Computed effective hole mass and band gap of crystals that contain selenium

Below you find the effective hole mass and band gap for 6 crystals that contain selenium. The numbers are calculated values. We used HLE16 in VASP 6.6.1. The geometry of each crystal was relaxed earlier, using HSE06. Mean atomic mass comes straight from the chemical formula, not from the calculations.

\begin{tabular}{lrrr}
\hline
crystal & hole mass (mₑ) & mean atomic mass (u) & band gap (eV) \\
\hline
BeSe (NiAs type) & 0.418 & 44 & 1.010 \\
Ag2SiSe3 (Cmc2\_1) & 1.054 & 80 & 1.472 \\
ZnHgSe2 (Pna2\_1) & 0.326 & 106 & 1.142 \\
NbAg3Te3Se (Ima2) & 0.833 & 110 & 1.203 \\
Pb4TeSeS2 (P2/m) & 0.241 & 137 & 1.306 \\
Pb8Te3SeS4 (Pm) & 0.267 & 140 & 1.407 \\
\hline
\end{tabular}

Ag2SiSe3 has the largest effective hole mass in the table, at 1.054 mₑ. Pb4TeSeS2 has the smallest effective hole mass, at 0.241 mₑ. Compare the effective hole mass with the mean atomic mass. On the whole, a larger effective hole mass comes with a lower mean atomic mass. Ag2SiSe3 and BeSe break the pattern. Ag2SiSe3 has the larger effective hole mass, at 1.054 mₑ against 0.418 mₑ. Its mean atomic mass, 80 u, is higher than the 44 u of BeSe.